The volume per atom and electronic permittivity given below for 14 crystals that contain oxygen were obtained from r2SCAN+D3(BJ)-ATM calculations performed with the unnamed code.

```
crystal            volume per atom (Å³)  electronic relative permittivity
YAl3O6 (R3)                       9.537                             3.481
TiSiO4 (I-4m2)                    9.958                             4.585
ZnCdC2O6 (R-3)                   10.299                             3.195
TiSnO4 (I4_1md)                  11.211                             5.351
Sr2TaAlO6 (Fm-3m)                11.732                             4.018
NaNbO3 (R3m)                     12.373                             4.763
BaSrTi2O6 (R3m)                  12.376                             5.445
Ti2N2O (I4/mmm)                  14.009                             7.974
ZrHfO4 (I-4m2)                   14.123                             3.998
La2Si2O7 (P2_1/m)                14.695                             3.152
Ba3Nb2O8 (R-3m)                  17.257                             3.580
Zr2N2O (I4/mmm)                  17.713                             5.294
LaAgO2 (P6_3/mmc)                19.296                             4.491
GeO2 (P1)                        19.361                             2.281
```

The electronic permittivity ranges from 2.281 for GeO2 to 7.974 for Ti2N2O. The data do not reveal any clear connection between the volume per atom and the electronic permittivity. The 4 crystals that contain titanium have a mean electronic permittivity of 5.839, compared with 3.825 for the remainder.